**Exercise: maximum atomic spin moments for crystals that contain iron**

The table holds calculated maximum atomic spin moments for 10 crystals that contain iron. The method was LDA, and the program was FLEUR MaX-R8.1. The structures used here come from an earlier relaxation with PBE. The mean atomic mass does not come from the calculations. It is found from the formula alone.

| crystal | structure | max. spin moment of an atom (μB) | mean atomic mass (u) |
|---|---|---|---|
| TiFe2 | P6_3/mmc | 0.91 | 53.2 |
| Fe5Si3 | P6_3/mcm | 1.61 | 45.4 |
| FeSn | P6/mmm | 1.76 | 87.3 |
| FeBi | Cmcm | 2.08 | 132.4 |
| CdFe | P6/mmm | 2.42 | 84.1 |
| FeCoNi2 | P4/mmm | 2.68 | 58.0 |
| FeCo | CsCl type | 2.71 | 57.4 |
| FePd3 | Pmmm | 3.15 | 93.8 |
| MnFeNi5Pt | Immm | 3.18 | 74.9 |
| HfMnFe4O8 | F-43m | 3.79 | 41.8 |

In this table, knowing the mean atomic mass does not tell us much about the maximum atomic spin moment. HfMnFe4O8 has the largest maximum atomic spin moment in the table, 3.79 μB. The smallest maximum atomic spin moment belongs to TiFe2, with 0.91 μB.